Table of band gaps for crystals that contain gallium

Calculations with PBEsol in ABINIT gave the band gaps of 12 crystals that contain gallium. The table shows the results. Before these calculations, the structures were relaxed with a different method, PBE. The column for mean atomic mass does not come from the calculations. It is taken from the formula.

| crystal | mean atomic mass (u) | band gap (eV) |
|---|---|---|
| GaIn3As4 (P-43m) | 89.2 | 0.000 |
| Zr4AlGaC2 (P-6m2) | 60.7 | 0.000 |
| GaInS2 (I222) | 62.2 | 0.176 |
| GaInN2 (Cm) | 53.1 | 0.330 |
| GaIn2P3 (P3m1) | 65.4 | 0.362 |
| GaCo4AuS8 (F-43m) | 54.2 | 0.435 |
| GaInP2 (P3m1) | 61.6 | 0.568 |
| AlGaIn2N4 (Cm) | 47.8 | 0.710 |
| AlGaIn2N4 (Pm) | 47.8 | 0.722 |
| ScGa3N4 (P-6m2) | 38.8 | 0.827 |
| AlGaO3 (R-3) | 28.9 | 3.692 |
| AlGaF6 (R-3) | 26.3 | 5.688 |

- The mean band gap is 2.162 eV for the 5 crystals that contain aluminium. It is 0.385 eV for the remaining ones.
- Crystals with a higher mean atomic mass mostly have a smaller band gap.
- GaIn2P3 and Zr4AlGaC2 go against this trend. GaIn2P3 has the higher mean atomic mass of the two, 65.4 u against 60.7 u. Yet its band gap is larger: 0.362 eV against 0.000 eV.
- GaInP2 likewise goes against the tendency when set beside GaInN2. Its mean atomic mass of 61.6 u exceeds the 53.1 u of GaInN2. However, the band gap of GaInP2 is larger: 0.568 eV, against 0.330 eV for GaInN2.

These calculations do not show whether all of these crystals can be made. Some exist only on paper.